The change in volume per atom and distance to the site's neighbours of 6 hafnium-doped crystals that contain phosphorus were computed with PBEsol. The unnamed code was used for all runs, and the table shows the results.

```
crystal  crystal structure                      defect  change in volume (%)  mean distance to neighbours (Å)
Lu4Sb3P              Pm-3m  Hf-doped, cell of 32 atoms                 -1.02                             2.88
MoP                WC type  Hf-doped, cell of 36 atoms                  1.16                             2.50
GaP            zinc blende  Hf-doped, cell of 32 atoms                  1.62                             2.48
YP5                 P2_1/m  Hf-doped, cell of 36 atoms                 -2.39                             2.78
TaNbP2                  Cm  Hf-doped, cell of 36 atoms                  0.65                             2.56
TaP                 I4_1md  Hf-doped, cell of 36 atoms                  0.57                             2.55
```

In general, a larger distance to the site's neighbours goes with a smaller change in volume per atom. Compare Hf-doped Lu4Sb3P with Hf-doped YP5. The distance to the site's neighbours is 2.88 Å for Hf-doped Lu4Sb3P and 2.78 Å for Hf-doped YP5. The change in volume per atom is -1.02 % for Hf-doped Lu4Sb3P and -2.39 % for Hf-doped YP5, so it is larger for the crystal with the larger distance to the site's neighbours. The distance to the site's neighbours ranges from 2.48 Å for Hf-doped GaP to 2.88 Å for Hf-doped Lu4Sb3P.